### Work function and density of states near the Fermi level across a set of films with (001) faces that contain boron

The table lists the work function and density of states near the Fermi level of 8 films with (001) faces that contain boron, all calculated with PBEsol in CP2K.

| crystal | crystal structure | film | work function (eV) | DOS within 0.2 eV of the Fermi level (states/eV per atom) |
|---|---|---|---|---|
| V2NiB3(001) | – | 9 Å, Ni at the surface | 5.42 | 0.550 |
| NiB(001) | Cmcm | 7.4 Å | 5.22 | 0.339 |
| CoRuMoB4(001) | – | 12 Å, Ru at the surface | 5.15 | 0.337 |
| Co2MoB4(001) | – | 12 Å, Co at the surface | 5.09 | 0.413 |
| CoNiB2(001) | P2_1/m | 5.3 Å | 4.64 | 0.656 |
| FeCoMoB4(001) | – | 12 Å, Fe at the surface | 4.55 | 0.327 |
| V2WB3(001) | – | 9 Å, W at the surface | 4.50 | 0.540 |
| VB(001) | – | 9 Å, V at the surface | 4.10 | 0.436 |

- The highest density of states near the Fermi level in the table belongs to CoNiB2(001) (0.656 states/eV per atom), the lowest to FeCoMoB4(001) (0.327 states/eV per atom).
- Between the density of states near the Fermi level and the work function, no clear relation can be seen in these results.
- On average, the density of states near the Fermi level is 0.359 states/eV per atom for the 3 crystals that contain molybdenum and 0.504 states/eV per atom for the rest.